## The defect formation energy and outward shift of the neighbours of point defects in crystals that contain nitrogen from calculation

For 13 point defects in crystals that contain nitrogen, the defect formation energy and outward shift of the neighbours were computed with SevenNet using SevenNet-l3i5. The values are collected in the table below.

| crystal | crystal structure | defect | defect formation energy (eV) | mean outward shift of neighbours (Å) |
|---|---|---|---|---|
| BN | wurtzite | B vacancy, cell of 35 atoms | 5.429 | 0.13 |
| SiGeN2O | Cm | Ge vacancy, −1.5% biaxial strain in the (001) plane, cell of 34 atoms | 9.546 | 0.08 |
| VWN2 | P6_3/mmc | N vacancy, cell of 31 atoms | 2.113 | 0.01 |
| TiWN | P31m | W-on-Ti antisite, cell of 27 atoms | 1.650 | 0.00 |
| Al4GaInN6 | Cm | Al vacancy (site 3 of 4), cell of 23 atoms | 9.238 | 0.19 |
| Ti2CN | P-3m1 | Ti vacancy (next to 3 C and 3 N), cell of 47 atoms | 6.076 | 0.10 |
| Ga3AlN4 | P3m1 | Ga vacancy (site 2 of 3), cell of 31 atoms | 7.093 | 0.19 |
| Al2InN3 | Cmc2_1 | Al-on-In antisite, cell of 48 atoms | -2.625 | -0.21 |
| Sc2AlIn3N6 | Pm | N vacancy (next to 2 Al, 3 In and 1 Sc), cell of 23 atoms | 1.722 | 0.01 |
| AlBN2 | Cm | N vacancy (site 3 of 4), −0.5% biaxial strain in the (001) plane, cell of 31 atoms | 5.261 | 0.13 |
| ScInN2 | P2/m | Sc-on-In antisite (site 2 of 2), cell of 24 atoms | -4.393 | -0.03 |
| Ge2SiN4 | P2_1/m | Ge vacancy (site 2 of 2), cell of 27 atoms | 8.978 | 0.09 |
| NbN | Amm2 | N vacancy, −0.75% biaxial strain in the (11-20) plane, cell of 31 atoms | 1.268 | 0.04 |

A larger outward shift of the neighbours generally goes along with a higher defect formation energy in this table. The tendency is not without exceptions. Thus the B vacancy in BN has a larger outward shift of the neighbours than the Ge vacancy in SiGeN2O (0.13 Å against 0.08 Å), yet its defect formation energy is lower: 5.429 eV compared with 9.546 eV. Within this set, the Ge vacancy in SiGeN2O shows the highest defect formation energy and the Sc-on-In antisite in ScInN2 the lowest.